We calculated the elastic constant C33 and shear modulus of 15 crystals of four elements with SevenNet-l3i5, running the calculations in SevenNet 0.13.0. The table gathers the results.

\begin{tabular}{lrr}
\hline
crystal & C33 (GPa) & shear modulus (GPa) \\
\hline
TiSnPb2O6 (P4mm) & 49 & 47.34 \\
CoHgAsBr (P3m1) & 59 & 7.22 \\
AlCo2Ag2Sb (P3m1) & 85 & 19.07 \\
Mg2SnPBr3 (P4/mmm) & 106 & 24.47 \\
Li2NbPO6 (R3) & 112 & 37.99 \\
CoRuSi2Sb2 (R3m) & 184 & 32.16 \\
SrCaFe2O6 (P4/mmm) & 201 & 61.37 \\
Sr2AlBiO6 (P4/mmm) & 239 & 84.24 \\
Ca2TiRuO6 (P4/mmm) & 264 & 73.54 \\
YAl2GaO6 (R3) & 266 & 79.60 \\
TmAg2B2C (I4/mmm) & 295 & 21.39 \\
TiNbCo8W2 (P3m1) & 360 & 76.24 \\
Zr2TaC2N (P-3m1) & 404 & 131.73 \\
Zr2NbCN2 (I4mm) & 480 & 123.12 \\
Ta4Ru2C3N3 (P-62m) & 496 & 88.03 \\
\hline
\end{tabular}

For shear modulus, the table runs from 7.22 GPa for CoHgAsBr up to 131.73 GPa for Zr2TaC2N. There is a tendency here, though not a strict law. A higher elastic constant C33 generally goes with a higher shear modulus. The trend breaks for TmAg2B2C and TiSnPb2O6: TmAg2B2C has a higher elastic constant C33 (295 GPa, against 49 GPa for TiSnPb2O6), but the shear modulus of TmAg2B2C is lower, at 21.39 GPa against 47.34 GPa. A second case worth looking at involves TiNbCo8W2 and Sr2AlBiO6. Here TiNbCo8W2 has the higher elastic constant C33, with 360 GPa against 239 GPa for Sr2AlBiO6. Its shear modulus, however, is lower, at 76.24 GPa compared with 84.24 GPa for Sr2AlBiO6. If we take only the crystals that contain nitrogen, there are 3 of them, and their mean shear modulus is 114.29 GPa. The remaining ones come to 47.05 GPa.

Calculations like these do not tell us whether all of these crystals can actually be made. Some of them exist only on paper.